# Hafnium vacancies: computed outward shift of the neighbours and defect formation energy

Calculations with r2SCAN+D3(BJ), carried out in VASP, give the outward shift of the neighbours and defect formation energy of the 10 hafnium vacancies listed below.

| crystal | crystal structure | defect | mean outward shift of neighbours (Å) | defect formation energy (eV) |
|---|---|---|---|---|
| HfSnSe3S | P3m1 | Hf vacancy, cell of 23 atoms | 0.0 | 8.05 |
| HfPtSnSe6 | P3m1 | Hf vacancy, cell of 35 atoms | 0.0 | 7.52 |
| Hf3SeS5 | P3m1 | Hf vacancy (site 2 of 3), cell of 35 atoms | 0.0 | 9.99 |
| HfTe2 | CdI2 type | Hf vacancy, cell of 26 atoms | 0.0 | 4.88 |
| ZrHf3S8 | C2/m | Hf vacancy (site 2 of 2), cell of 23 atoms | 0.0 | 7.66 |
| HfSnS4 | P3m1 | Hf vacancy, cell of 23 atoms | 0.1 | 7.53 |
| HfTeS2 | P2_1/m | Hf vacancy, cell of 31 atoms | 0.1 | 6.76 |
| Hf2TeSe2S | P3m1 | Hf vacancy (next to 3 Se and 3 Te), cell of 23 atoms | 0.1 | 5.10 |
| HfTeSe | P3m1 | Hf vacancy, cell of 26 atoms | 0.1 | 5.34 |
| HfS2 | CdI2 type | Hf vacancy, cell of 26 atoms | 0.2 | 8.51 |

Judging from these values, outward shift of the neighbours and defect formation energy are not related in any evident manner. With 9.99 eV, the Hf vacancy in Hf3SeS5 shows the highest defect formation energy of the set, whereas the Hf vacancy in HfTe2, at 4.88 eV, shows the lowest defect formation energy. Taken on their own, the 4 crystals that contain tellurium give a mean defect formation energy of 5.52 eV, against 8.21 eV for the rest.

The defects are neutral, and their energies are for atoms exchanged with the pure elements.